### Calculated formation energy and maximum zone-centre phonon frequency without LO shift for crystals of three elements

Below are formation energy and maximum zone-centre phonon frequency without LO shift of 12 crystals of three elements. All values were calculated in SevenNet 0.13.0 with SevenNet-0.

```
crystal           structure  formation energy (eV/atom)  max. phonon at Γ, no LO shift (cm⁻¹)
BaNbO3     cubic perovskite                      -2.807                                   455
PdSnS2                 Imma                      -0.402                                   332
YGaO3                  R-3c                      -2.676                                   660
FeCoNi2                Pmm2                      -0.018                                   264
InAgO                  C2/m                      -0.430                                   487
YGa2N3                 Immm                      -0.603                                   537
Fe2Co5Pt3              P3m1                       0.110                                   313
NaAgSn             P6_3/mmc                      -0.172                                   218
LuZrHf2                Pmm2                       0.060                                   116
CuAsF4                 R-3m                      -1.495                                   306
MnNi2Pt                P2/m                      -0.129                                   258
FeSiGe                 Ima2                      -0.218                                   206
```

On the whole, the maximum zone-centre phonon frequency without LO shift is lower where the formation energy is higher. The trend does not hold for Fe2Co5Pt3 and FeSiGe. Fe2Co5Pt3 has the higher formation energy, 0.110 eV/atom against -0.218 eV/atom, but its maximum zone-centre phonon frequency without LO shift is higher, 313 cm⁻¹ against 206 cm⁻¹. Of all entries, Fe2Co5Pt3 has the highest formation energy and BaNbO3 the lowest formation energy, at 0.110 eV/atom and -2.807 eV/atom.